For 9 crystals that contain vanadium, the mean nearest-neighbour distance and elastic constant C11 were calculated with PET-OMat-S using UPET, and the results are given below.

```
crystal,mean nearest-neighbour distance (Å),C11 (GPa)
VGeN2 (R-3m),2.13,297
NbVAg2O6 (R3),1.95,164
VPbO4 (I4_1/amd),1.86,138
V3Al3P8 (R3),2.30,75
V3Ni2 (I4/mmm),2.53,318
V4WCN4 (P3m1),2.09,628
HfVN2 (R3m),2.00,298
ZrVSiC (R3m),2.26,230
VCu3 (P4/mmm),2.52,243
```

In this table, elastic constant C11 and mean nearest-neighbour distance show no clear relation. The largest mean nearest-neighbour distance in the table belongs to V3Ni2 (2.53 Å), the smallest to VPbO4 (1.86 Å).